### Table of density of states near the Fermi level and lattice parameter a for crystals of the NiAs type

For 14 crystals of the NiAs type I calculated the density of states near the Fermi level and lattice parameter a with rev-vdW-DF2 in VASP 6.6.1. The results are in the table that follows. I derived the mean atomic mass from each formula. It is not an output of the calculations.

```json
[
  {"crystal": "PbSe", "DOS within 0.2 eV of the Fermi level (states/eV per atom)": 0.033, "mean atomic mass (u)": 143, "a (Å)": 4.25},
  {"crystal": "ScTe", "DOS within 0.2 eV of the Fermi level (states/eV per atom)": 0.837, "mean atomic mass (u)": 86, "a (Å)": 4.10},
  {"crystal": "GaTe", "DOS within 0.2 eV of the Fermi level (states/eV per atom)": 0.289, "mean atomic mass (u)": 99, "a (Å)": 4.09},
  {"crystal": "FeTe", "DOS within 0.2 eV of the Fermi level (states/eV per atom)": 0.914, "mean atomic mass (u)": 92, "a (Å)": 4.07},
  {"crystal": "GaSe", "DOS within 0.2 eV of the Fermi level (states/eV per atom)": 0.296, "mean atomic mass (u)": 74, "a (Å)": 3.81},
  {"crystal": "FeSe", "DOS within 0.2 eV of the Fermi level (states/eV per atom)": 1.106, "mean atomic mass (u)": 67, "a (Å)": 3.77},
  {"crystal": "CuSn", "DOS within 0.2 eV of the Fermi level (states/eV per atom)": 0.473, "mean atomic mass (u)": 91, "a (Å)": 3.35},
  {"crystal": "FeS", "DOS within 0.2 eV of the Fermi level (states/eV per atom)": 1.008, "mean atomic mass (u)": 44, "a (Å)": 3.32},
  {"crystal": "GeC", "DOS within 0.2 eV of the Fermi level (states/eV per atom)": 0.285, "mean atomic mass (u)": 42, "a (Å)": 3.07},
  {"crystal": "TaN", "DOS within 0.2 eV of the Fermi level (states/eV per atom)": 0.165, "mean atomic mass (u)": 97, "a (Å)": 2.96},
  {"crystal": "SiC", "DOS within 0.2 eV of the Fermi level (states/eV per atom)": 0.121, "mean atomic mass (u)": 20, "a (Å)": 2.87},
  {"crystal": "MoN", "DOS within 0.2 eV of the Fermi level (states/eV per atom)": 0.480, "mean atomic mass (u)": 55, "a (Å)": 2.85},
  {"crystal": "AlCu", "DOS within 0.2 eV of the Fermi level (states/eV per atom)": 0.273, "mean atomic mass (u)": 45, "a (Å)": 2.78},
  {"crystal": "ZnCu", "DOS within 0.2 eV of the Fermi level (states/eV per atom)": 0.315, "mean atomic mass (u)": 64, "a (Å)": 2.67}
]
```

In general, a larger lattice parameter a goes with a higher mean atomic mass in this set, with some exceptions. One exception is GaSe: its lattice parameter a is larger than that of TaN (3.81 Å against 2.96 Å), yet its mean atomic mass is lower (74 u against 97 u).

The lattice parameter a ranges from 2.67 Å for ZnCu to 4.25 Å for PbSe. The 3 crystals that contain tellurium have a mean lattice parameter a of 4.09 Å. For the others the mean is 3.25 Å. In FeS 3.32 Å, FeSe 3.77 Å, FeTe 4.07 Å, where a single element is replaced by the next one down its group each time, the lattice parameter a increases throughout.